## Comparison of crystals of space group P-31m by lattice parameter a, band gap and density of states near the Fermi level

Below are the lattice parameter a, band gap and density of states near the Fermi level of 6 crystals of space group P-31m, obtained from PBEsol calculations in SIESTA. The mean atomic mass is independent of the calculations, being determined by the formula.

```
crystal	mean atomic mass (u)	a (Å)	band gap (eV)	DOS within 0.2 eV of the Fermi level (states/eV per atom)
W2C	127	5.2117	0.00	0.57
Sn6O	104	6.0301	0.00	0.53
SrPt2O6	64	5.2526	0.00	1.11
SrPd2O6	44	5.1744	0.00	1.13
PdAs2O6	39	4.9334	0.00	0.44
Li2NbF6	25	4.9723	0.00	1.07
```

Crystals with a larger lattice parameter a tend to have a higher mean atomic mass as well. Compared with W2C, Sn6O has a larger lattice parameter a (6.0301 Å against 5.2117 Å) but a lower mean atomic mass (104 u against 127 u), contrary to the trend. Sn6O has the largest lattice parameter a in the table, at 6.0301 Å, and PdAs2O6 the smallest, at 4.9334 Å.